The table lists the outward shift of the neighbours, maximum shift of a host atom and defect formation energy of 11 arsenic vacancies, calculated with SevenNet-l3i5 in SevenNet.

```
crystal     crystal structure                                                                   defect  mean outward shift of neighbours (Å)  max. shift of a host atom (Å)  defect formation energy (eV)
Ga2AsN                   P3m1                                             As vacancy, cell of 35 atoms                                 -0.39                          0.482                         0.318
ZnSnSbAs                  R3m                                             As vacancy, cell of 27 atoms                                  0.23                          0.689                         0.991
CdSnAs2                 P-4m2                                             As vacancy, cell of 31 atoms                                  0.02                          0.340                         1.101
Sr2TlAsI2               P-6m2  As vacancy, +0.75% biaxial strain in the (0001) plane, cell of 23 atoms                                  0.28                          0.742                         1.385
In3Sb2As                I-4m2                                             As vacancy, cell of 29 atoms                                 -0.10                          0.193                         1.921
MgSiAs2                 I-42d                                             As vacancy, cell of 31 atoms                                 -0.37                          0.575                         2.183
In2AsP                    R3m     As vacancy, +3% biaxial strain in the (0001) plane, cell of 27 atoms                                 -0.06                          0.159                         2.271
AlGa3Sb3As                R3m                                             As vacancy, cell of 31 atoms                                 -0.52                          1.848                         2.478
GaAs                 wurtzite                                             As vacancy, cell of 35 atoms                                  0.05                          0.086                         2.542
AlBAs2             I2_12_12_1                               As vacancy (site 3 of 3), cell of 31 atoms                                  0.15                          0.555                         2.641
Al2SbAs                 P-4m2                                             As vacancy, cell of 31 atoms                                 -0.51                          0.538                         3.098
```

No clear trend links the outward shift of the neighbours to the defect formation energy among these crystals.

Only neutral defects are considered, and the pure elements serve as the source and sink of atoms for their energies.